Crystals of space group P-62m: calculated formation energy and elastic constant C44

This section collects the formation energy and elastic constant C44 of 10 crystals of space group P-62m. Every value was obtained from SevenNet-l3i5 calculations carried out in SevenNet 0.13.0.

| crystal | formation energy (eV/atom) | C44 (GPa) |
|---|---|---|
| CoPdGe | -0.33 | 51.8 |
| Mo4P2C | -0.40 | 92.5 |
| Ru2P | -0.42 | 54.0 |
| PdPtGe | -0.50 | 21.4 |
| YGaSi | -0.50 | 27.9 |
| Ta4V2C3N3 | -0.65 | 104.8 |
| PdPtSi | -0.70 | 40.7 |
| Sc6GaTe2 | -0.74 | 30.8 |
| Ti2Ta4C3N3 | -0.79 | 108.4 |
| Zr3Al3PdRh2 | -0.84 | 30.4 |

Of the crystals listed, Ti2Ta4C3N3 has the highest elastic constant C44 (108.4 GPa), while the lowest elastic constant C44 belongs to PdPtGe (21.4 GPa). Neither a rising nor a falling tendency of the elastic constant C44 with the formation energy can be made out in these data. The 3 crystals that contain carbon have a mean elastic constant C44 of 101.9 GPa, while the mean for the remaining crystals is 36.7 GPa. Calculations of this kind do not show whether all of these crystals can actually be made, and some of them exist only on paper.